**Computed distance to the site's neighbours and maximum gap near the Fermi level for point defects in crystals that contain oxygen**

Using Quantum ESPRESSO 7.5, PBEsol calculations were carried out for 13 point defects in crystals that contain oxygen. The table holds their calculated distance to the site's neighbours and maximum gap near the Fermi level.

```
crystal    crystal structure                                                              defect  mean distance to neighbours (Å)  max. gap near the Fermi level (eV)
Sc2SiGeO7                 Cm                                                             4.76% N                            1.727                               2.781
VBO4                     I-4                                           F-doped, cell of 24 atoms                            1.591                               2.703
TiSnPb2O6               P4mm                                          Ta-doped, cell of 40 atoms                            2.005                               2.342
Al3InO6                   R3                                                             8.33% N                            2.014                               2.255
BaTiO3                   R3m  Sn-doped, −3% biaxial strain in the (0001) plane, cell of 35 atoms                            2.044                               2.189
Si3GeO8                 Immm                                          Ag-doped, cell of 36 atoms                            1.987                               2.123
Sr2ZrTiO6               I4/m                                           N-doped, cell of 40 atoms                            2.039                               2.094
TiSiO4                 F-43m                                          Sb-doped, cell of 24 atoms                            1.978                               2.029
LaB2ClO4                 P-1                                          Co-doped, cell of 32 atoms                            1.808                               1.982
GaInO3                  C2/m                                                             8.33% F                            1.944                               1.251
LaCrO3                  R-3c                                          Pb-doped, cell of 40 atoms                            2.706                               1.248
SrTiO3      cubic perovskite                                          Ni-doped, cell of 35 atoms                            1.884                               1.128
ZnO              zinc blende                                                             6.25% N                            1.918                               0.526
```

Across the table, the maximum gap near the Fermi level ranged from 0.526 eV for ZnO with 6.25% N to 2.781 eV for Sc2SiGeO7 with 4.76% N. No clear relation between the maximum gap near the Fermi level and the distance to the site's neighbours appeared in this table. GaInO3 with 8.33% F and Pb-doped LaCrO3 had nearly the same maximum gap near the Fermi level (1.251 eV and 1.248 eV) but clearly different distances to the site's neighbours (1.944 Å and 2.706 Å).